The table lists mean nearest-neighbour distance and formation energy for 15 crystals that contain aluminium. All values were calculated with LDA in VASP 6.6.1.

<table>
<tr><th>crystal</th><th>mean nearest-neighbour distance (Å)</th><th>formation energy (eV/atom)</th></tr>
<tr><td>Al3W2 (I4/mmm)</td><td>2.622</td><td>0.072</td></tr>
<tr><td>TiAl2Ag (P3m1)</td><td>2.760</td><td>-0.067</td></tr>
<tr><td>Sc3AlSi (Pm-3m)</td><td>2.642</td><td>-0.120</td></tr>
<tr><td>Al5W (P6_322)</td><td>2.721</td><td>-0.173</td></tr>
<tr><td>Ti2Al10W3Mo (P4mm)</td><td>2.683</td><td>-0.201</td></tr>
<tr><td>Al2In2As3P (R3m)</td><td>2.474</td><td>-0.323</td></tr>
<tr><td>AlGa2AsN2 (P3m1)</td><td>1.996</td><td>-0.588</td></tr>
<tr><td>LaAlSi (I4_1md)</td><td>2.687</td><td>-0.704</td></tr>
<tr><td>AlWN2 (P3m1)</td><td>1.884</td><td>-0.940</td></tr>
<tr><td>Al5BPN5 (P3m1)</td><td>1.840</td><td>-1.472</td></tr>
<tr><td>Sc3AlInN5 (R3m)</td><td>2.181</td><td>-1.645</td></tr>
<tr><td>HfAl2PbO6 (R32)</td><td>1.950</td><td>-2.998</td></tr>
<tr><td>Sc2AlBiO6 (R3)</td><td>1.987</td><td>-3.160</td></tr>
<tr><td>Sc2AlInO6 (R3)</td><td>1.964</td><td>-3.275</td></tr>
<tr><td>ScAlO3 (R3c)</td><td>1.898</td><td>-3.686</td></tr>
</table>

- The mean nearest-neighbour distance ranges from 1.840 Å for Al5BPN5 to 2.760 Å for TiAl2Ag.
- As a rule, a higher formation energy comes with a larger mean nearest-neighbour distance. The rule is not strict.
- The tendency does not hold for AlWN2 and Sc2AlBiO6. The formation energy is -0.940 eV/atom for AlWN2 and -3.160 eV/atom for Sc2AlBiO6. The mean nearest-neighbour distance is 1.884 Å for AlWN2 and 1.987 Å for Sc2AlBiO6, so smaller for AlWN2.
- The same happens with Al5BPN5 and Sc2AlInO6. Here Al5BPN5 has a higher formation energy of -1.472 eV/atom, while Sc2AlInO6 has -3.275 eV/atom. Still, the mean nearest-neighbour distance of Al5BPN5 is smaller: 1.840 Å, compared with 1.964 Å for Sc2AlInO6.

Calculations of this kind leave one question open: can all these crystals be made? Some exist only on paper.